**Calculated effective electron mass, Poisson's ratio, maximum zone-centre phonon frequency without LO shift and volume per atom of elemental crystals**

The table lists effective electron mass, Poisson's ratio, maximum zone-centre phonon frequency without LO shift and volume per atom for 6 elemental crystals. All values were calculated with r2SCAN in VASP.

```
crystal        electron mass (mₑ)  Poisson's ratio  max. phonon at Γ, no LO shift (cm⁻¹)  volume per atom (Å³)
C (Ia-3)                     0.41           0.0371                                1359.8                  5.59
C (P6_3/mmc)                 0.37           0.0660                                1330.0                  5.67
C (diamond)                  0.38           0.0705                                1322.8                  5.65
Ge (P4_32_12)                0.10           0.1668                                 287.6                 20.96
Si (diamond)                 0.27           0.2133                                 518.5                 20.12
Te (P3_221)                  0.09           0.2164                                 142.3                 36.14
```

Where the maximum zone-centre phonon frequency without LO shift is higher, the Poisson's ratio is usually lower. The trend is not followed by Si and Ge. The maximum zone-centre phonon frequency without LO shift of Si is higher (518.5 cm⁻¹, against 287.6 cm⁻¹ for Ge), while the Poisson's ratio of Si, at 0.2133, is higher than the 0.1668 of Ge. Te has the highest Poisson's ratio in the table, at 0.2164. C (Ia-3) has the lowest, at 0.0371.